### Calculated effective hole mass, band gap and effective electron mass for crystals that contain silicon

All 15 crystals that contain silicon in the table were run through VASP with LDA to obtain their effective hole mass, band gap and effective electron mass. Structures were relaxed beforehand with PBE.

| crystal | hole mass (mₑ) | band gap (eV) | electron mass (mₑ) |
|---|---|---|---|
| Al2SiO5 (Pnma) | 2.422 | 4.80 | 0.4 |
| ScAlSi2O7 (C2) | 2.557 | 4.45 | 1.5 |
| Li2MgSi2O6 (R-3) | 2.646 | 3.39 | 0.4 |
| ScInSi2O7 (C2) | 2.349 | 3.33 | 0.5 |
| SnSiO4 (C222_1) | 3.863 | 2.81 | 0.6 |
| ZrSiN2O (Cm) | 1.360 | 2.62 | 1.1 |
| Si3Se2O4 (C2) | 1.292 | 2.33 | 0.4 |
| Mg2SiSnN4 (I-4) | 1.072 | 2.00 | 0.3 |
| TiSiN2O (Cm) | 1.333 | 1.94 | 1.8 |
| TaSi2BiO8 (I-4m2) | 0.586 | 1.63 | 1.2 |
| Zn2SiSnN4 (Pc) | 0.533 | 1.23 | 0.2 |
| HfSi2GeO8 (I-4m2) | 2.081 | 1.23 | 0.4 |
| SiSn3O8 (Immm) | 1.394 | 1.17 | 0.2 |
| TiSi3C4 (P3m1) | 0.727 | 0.95 | 1.0 |
| VCoSi (half-Heusler) | 0.659 | 0.49 | 0.3 |

Of all entries, SnSiO4 comes out with the largest effective hole mass (3.863 mₑ) and Zn2SiSnN4 with the smallest effective hole mass (0.533 mₑ). On the whole, band gap and effective hole mass rise together. Where the band gap is larger, the effective hole mass is mostly larger too. An exception is Si3Se2O4 against HfSi2GeO8. Its band gap is larger (2.33 eV against 1.23 eV), yet its effective hole mass is smaller (1.292 mₑ against 2.081 mₑ). A further pair goes against the trend as well. Compared with SiSn3O8, Mg2SiSnN4 has the larger band gap, 2.00 eV against 1.17 eV, but its effective hole mass, at 1.072 mₑ, is smaller than the 1.394 mₑ of SiSn3O8. Among the 11 crystals that contain oxygen, the mean effective hole mass comes to 1.989 mₑ, while the others have a mean of 0.748 mₑ. Band gaps from LDA typically fall short of measured values. These calculations do not show whether all of these crystals can be made. Some exist only on paper.